We calculated the elastic constant C13, Young's modulus, elastic constant C33 and density of 7 crystals that contain tellurium with SevenNet-0 in SevenNet. The results are collected in the table.

| crystal | structure | C13 (GPa) | Young's modulus (GPa) | C33 (GPa) | density (g/cm³) |
|---|---|---|---|---|---|
| Sn4PbTe4Se | I4/mmm | 5.85 | 52 | 102.2 | 6.5 |
| Hg3TeSeS | P3m1 | 31.31 | 24 | 62.3 | 7.4 |
| Ag2HgSiTe4 | I-42m | 35.43 | 23 | 47.1 | 6.1 |
| Sr2CuTeO6 | I4/m | 83.56 | 78 | 125.4 | 5.9 |
| ThGeTe | I4/mmm | 58.97 | 74 | 85.2 | 8.7 |
| Ge3Te2Se | I4/mmm | 4.28 | 78 | 152.5 | 5.9 |
| Zn6TeSeS4 | P3m1 | 41.45 | 62 | 106.4 | 4.5 |

As a tendency, the elastic constant C33 is higher for the crystals with a higher Young's modulus. ThGeTe and Sn4PbTe4Se run against this tendency. The Young's modulus is 74 GPa for ThGeTe and 52 GPa for Sn4PbTe4Se, but the elastic constant C33 of ThGeTe, 85.2 GPa, is lower than that of Sn4PbTe4Se, 102.2 GPa. Not all of these crystals are necessarily accessible in practice. The calculations do not address this, and some structures are purely hypothetical.